# Calculated surface energy and maximum atomic spin moment of films that contain phosphorus

For 12 films that contain phosphorus, the table gives surface energy and maximum atomic spin moment as calculated with PBEsol in Quantum ESPRESSO.

| crystal | crystal structure | film | surface energy (J/m²) | max. spin moment of an atom (μB) |
|---|---|---|---|---|
| MnP(100) | Pnma | 7.7 Å | 2.9 | 2.039 |
| Cs2TiPCl(11-20) | P-6m2 | 4.3 Å | 0.3 | 1.085 |
| Mn2CoNiP2(100) | Pmn2_1 | 3.4 Å | 2.2 | 2.984 |
| Co2PBr(11-20) | P-6m2 | 4.8 Å | 0.7 | 1.141 |
| SrMn2P2(11-20) | P-3m1 | 3.8 Å | 1.2 | 2.651 |
| FeCo2WP2(100) | Pmn2_1 | 5.4 Å | 2.6 | 1.440 |
| CaCo2P2(100) | I4/mmm | 3.8 Å | 1.6 | 0.001 |
| FeCoP(001) | Pnma | 9.7 Å | 2.4 | 2.010 |
| CaCoNiP2(100) | I-4m2 | 7.7 Å | 1.4 | 0.004 |
| LiMnPO4(100) | I-4 | 7.2 Å | 0.6 | 3.829 |
| VNiP(110) | half-Heusler | 9.5 Å | 1.6 | 1.437 |
| BaMn2P2(101) | I4/mmm | 7.2 Å | 1.4 | 2.571 |

Looking at the maximum atomic spin moment alone, the range runs from 0.001 μB for CaCo2P2(100) to 3.829 μB for LiMnPO4(100). Here, knowing the maximum atomic spin moment of a crystal says little about its surface energy. Taking the 5 crystals that contain manganese as one group, their mean maximum atomic spin moment is 2.815 μB, against 1.017 μB for the rest.